The following volume per atom, formation energy and density of 19 crystals that contain manganese come from calculations I ran in MACE 0.3.16 with MACE-MPA-0. I did not calculate the mean atomic mass. It follows from the chemical formula.

| crystal | volume per atom (Å³) | formation energy (eV/atom) | density (g/cm³) | mean atomic mass (u) |
|---|---|---|---|---|
| Y2MnSe4 (spinel) | 28.299 | -1.489 | 4.599 | 78.38 |
| Mn2Rh2Bi3Sb (Pm) | 21.963 | -0.132 | 10.059 | 133.05 |
| CsMn2P2 (I4/mmm) | 21.480 | -0.539 | 4.712 | 60.95 |
| MnMo6Se8 (R-3) | 20.326 | -0.463 | 6.875 | 84.16 |
| YMn6GeSn5 (P-6m2) | 17.850 | -0.181 | 7.762 | 83.44 |
| MnCoPt6 (P4/mmm) | 14.977 | -0.214 | 17.800 | 160.54 |
| MnFePt2 (P4/mmm) | 14.351 | -0.302 | 14.491 | 125.24 |
| MnP4 (P-1) | 14.328 | -0.374 | 4.145 | 35.77 |
| Li2MnCoP2 (P-4m2) | 13.414 | -0.692 | 3.914 | 31.62 |
| V2MnCoP2 (R3m) | 13.235 | -0.461 | 5.807 | 46.28 |
| Ti2MnFe (P4/mmm) | 13.017 | -0.361 | 6.586 | 51.63 |
| MnFe2Pt (P-6m2) | 12.716 | 0.050 | 11.808 | 90.43 |
| Mn2GaCo4Ge (R-3m) | 11.816 | -0.264 | 8.572 | 61.00 |
| MnAlFeCo (F-43m) | 11.670 | -0.287 | 6.997 | 49.17 |
| Mn2Al (I4/mmm) | 11.670 | -0.265 | 6.491 | 45.62 |
| Mn3GeC (Pm-3m) | 11.529 | -0.138 | 7.186 | 49.89 |
| MnFeCo3Ni3 (R-3m) | 11.290 | -0.035 | 8.525 | 57.96 |
| MnFe2Co3Ni6 (Pmm2) | 11.265 | -0.055 | 8.545 | 57.97 |
| VMnC (I-4m2) | 10.416 | -0.230 | 6.265 | 39.30 |

I find the largest value of density for MnCoPt6, 17.800 g/cm³, and the smallest for Li2MnCoP2, 3.914 g/cm³. Crystals with a higher density mostly have a higher mean atomic mass as well. MnAlFeCo and Y2MnSe4 go against this: MnAlFeCo has the higher density of the two (6.997 g/cm³ against 4.599 g/cm³), yet its mean atomic mass is lower (49.17 u against 78.38 u). Y2MnSe4 is less dense than MnAlFeCo even though its atoms are heavier. The reason is that they take up more room, with a volume per atom of 28.299 Å³ against 11.670 Å³, and density is the mean atomic mass divided by the volume per atom. The 3 crystals that contain platinum have a mean density of 14.700 g/cm³, against 6.690 g/cm³ for the others.